This table brings together 9 crystals of two elements and reports their maximum zone-centre phonon frequency without LO shift, volume per atom and minimum optical phonon frequency, which we compute with MACE-MPA-0 in MACE. We derive the mean atomic mass from the formula rather than from the calculations.

| crystal | max. phonon at Γ, no LO shift (cm⁻¹) | volume per atom (Å³) | mean atomic mass (u) | min. optical phonon at Γ (cm⁻¹) |
|---|---|---|---|---|
| HgSn2 (fluorite) | 83 | 29.815 | 146 | 57 |
| CoMo2 (Fmmm) | 201 | 13.927 | 84 | 97 |
| Ir2Sb (antifluorite) | 202 | 18.335 | 169 | 140 |
| NiPd (P4/mmm) | 224 | 13.247 | 83 | 166 |
| ZrGa2 (Cmcm) | 229 | 18.255 | 77 | 80 |
| SnS2 (Pbcn) | 298 | 22.889 | 61 | 39 |
| AlFe3 (Cu3Au type) | 311 | 11.847 | 49 | 176 |
| Pb6C5 (C2/m) | 355 | 18.567 | 118 | 44 |
| BAs (wurtzite) | 578 | 14.059 | 43 | 136 |

As a rule, the crystals with the higher minimum optical phonon frequency show the smaller volume per atom. Ir2Sb and CoMo2 run against this trend: Ir2Sb has the higher minimum optical phonon frequency (140 cm⁻¹ against 97 cm⁻¹), yet its volume per atom is larger, 18.335 Å³ against 13.927 Å³. Of all entries, HgSn2 shows the largest volume per atom (29.815 Å³), while AlFe3 shows the smallest (11.847 Å³).